# Table of maximum shift of a host atom and defect formation energy for point defects in crystals that contain germanium

The following table gives maximum shift of a host atom and defect formation energy for 11 point defects in crystals that contain germanium. Each value is a calculated one. The method is PET-MAD-S 1.6, and the program is UPET.

```
crystal	crystal structure	defect	max. shift of a host atom (Å)	defect formation energy (eV)
BaAlGe	P-6m2	Ge-on-Al antisite, cell of 24 atoms	0.1	0.040
Ti5Ge3	P6_3/mcm	Ti vacancy (8-fold site), cell of 31 atoms	0.1	2.424
Zr5TaGe4	P4/m	Zr vacancy (4-fold site), cell of 29 atoms	0.1	2.481
Ge3N4	Fd-3m	N vacancy, cell of 27 atoms	0.2	2.210
GeP3	R-3m	Ge vacancy, cell of 31 atoms	0.2	1.186
SiGeC	P3m1	C-on-Ge antisite (next to 4 C), cell of 24 atoms	0.3	3.934
Si9Ge5	R3m	Si vacancy (site 5 of 9), cell of 41 atoms	0.4	3.277
Li2CdGe	Heusler	Li vacancy, cell of 31 atoms	0.4	0.891
Si2Ge3C	Imm2	Ge vacancy (next to 4 Si), cell of 29 atoms	0.5	1.745
GeSeS	–	Ge vacancy, sheet, cell of 47 atoms	1.2	2.391
Si5Ge2C3	P3m1	C vacancy (site 2 of 3), cell of 29 atoms	1.4	-0.778
```

The Ti vacancy in Ti5Ge3 and the Ge vacancy in GeSeS match closely in defect formation energy (2.424 eV, 2.391 eV). Yet the maximum shift of a host atom of the Ti vacancy in Ti5Ge3 is 0.1 Å, while that of the Ge vacancy in GeSeS is 1.2 Å. Knowing the defect formation energy of a crystal here says little about its maximum shift of a host atom. The mean maximum shift of a host atom is 0.7 Å for the 3 crystals that contain carbon. It is 0.3 Å for the remaining ones.

Defects here are neutral. Their energies refer to the pure elements as the source and sink of atoms.